The table lists the mean nearest-neighbour distance and work function of 16 single layers that contain sulfur, all calculated with rev-vdW-DF2 in CP2K.

```
crystal    mean nearest-neighbour distance (Å)  work function (eV)
NbWTe3S                                   2.62                5.05
PtS                                       2.33                5.29
W2Sn2Te7S                                 2.71                4.79
ReMo3S8                                   2.41                4.57
NbS2                                      2.49                6.33
Ta2PdS6                                   2.41                5.63
TaWS4                                     2.43                5.92
TaWTe3S                                   2.61                4.99
NbWS4                                     2.43                6.07
Nb3MoS8                                   2.46                6.23
ZrSnSe2S2                                 2.64                6.30
ReWSn2S8                                  2.44                5.93
HfNbS4                                    2.50                5.68
WSnS4                                     2.46                6.11
V2ReMoS8                                  2.36                5.96
Nb2PdS6                                   2.42                5.82
```

At the top of the range in work function stands NbS2 with 6.33 eV. At the bottom stands ReMo3S8 with 4.57 eV. Knowing the work function of a crystal here tells little about its mean nearest-neighbour distance. A mean work function of 4.94 eV characterizes the 3 crystals that contain tellurium, while the remaining crystals average 5.83 eV.